Calculations with PBEsol, run in Quantum ESPRESSO, supplied the density of states near the Fermi level and volume per atom of the 16 crystals of space group P4/mmm collected in the table below.

```
crystal,DOS within 0.2 eV of the Fermi level (states/eV per atom),volume per atom (Å³)
CoNiSi2,0.517,10.6
Nb2CN,0.414,10.7
KScRu2O6,0.576,11.3
TiMoPb2O6,0.278,12.3
HfRuSn2O6,0.375,12.8
NiW,0.916,13.0
ReMoO6,0.157,13.4
TiRu6Mo,1.175,13.8
Ti2RhRu,0.767,14.3
NiPdSi4,0.326,14.4
Al5Ni,0.384,14.7
Al5PtW2,0.520,15.0
NaInO,0.213,16.5
La2ZnPd,0.971,24.4
Mg4As2Te,0.463,24.7
HgCdTe2,0.468,27.1
```

No consistent relation between the density of states near the Fermi level and the volume per atom emerges from these values. Of all the crystals listed, HgCdTe2 has the largest volume per atom, namely 27.1 Å³, and CoNiSi2 the smallest, namely 10.6 Å³.